Results for point defects in crystals that contain sulfur: distance to the site's neighbours and change in volume per atom

The following table holds calculated values of the distance to the site's neighbours and change in volume per atom for 12 point defects in crystals that contain sulfur. The calculations were done with AM05 in SIESTA 5.4.2.

| crystal | crystal structure | defect | mean distance to neighbours (Å) | change in volume (%) |
|---|---|---|---|---|
| PbS | rock salt | 25% Au | 2.9470 | -2.6 |
| CuInS2 | I-42d | 10% Pt | 2.3561 | 0.6 |
| Cu2ZnSnS4 | I-4 | Y-doped, cell of 32 atoms | 2.5721 | 0.8 |
| HgS | P6_3mc | 16.7% Ga | 2.4690 | -1.6 |
| NaCrS2 | R-3m | 25% P | 2.4334 | -0.5 |
| AgPTeS | Cc | 12.5% As | 2.3735 | -1.9 |
| Rb2GeS3 | C2/m | 16.7% Br | 2.9680 | 4.5 |
| CdS | zinc blende | Se-doped, cell of 32 atoms | 2.6341 | 0.8 |
| MgHgS2 | R3m | 25% N, +1.5% biaxial strain in the (0001) plane | 2.4054 | -7.3 |
| LuSF | R-3m | 12.5% Zr | 2.6034 | -1.7 |
| AgGaS2 | I-42d | 12.5% Zn | 2.3783 | 0.4 |
| Na2AgBi3S6 | C2/m | Sb-doped, cell of 24 atoms | 2.7770 | -0.7 |

The largest change in volume per atom in the table is found for Rb2GeS3 with 16.7% Br (4.5 %), and the smallest for MgHgS2 with 25% N (-7.3 %). No clear relation between the change in volume per atom and the distance to the site's neighbours can be seen in this table.